Crystals of space group Pm-3m that contain oxygen: calculated lattice parameter a, formation energy, net spin moment per atom and band gap

The table below collects the calculated lattice parameter a, formation energy, net spin moment per atom and band gap of 6 crystals of space group Pm-3m that contain oxygen, obtained with PBEsol in the unnamed code.

\begin{tabular}{lrrrr}
\hline
crystal & a (Å) & formation energy (eV/atom) & net moment per atom (μB) & band gap (eV) \\
\hline
Sr3NiO4 & 4.947 & -2.00 & 0.2 & 0.00 \\
Mg3VO4 & 4.222 & -2.47 & 0.0 & 0.70 \\
Sr3VO4 & 4.936 & -2.30 & 0.0 & 1.03 \\
Zr3VO8 & 4.985 & -3.07 & 0.1 & 0.00 \\
Ca3VO4 & 4.628 & -2.62 & 0.0 & 1.26 \\
ZnNi3O4 & 4.151 & -0.71 & 0.4 & 0.00 \\
\hline
\end{tabular}

Where the band gap is larger, the net spin moment per atom is usually smaller.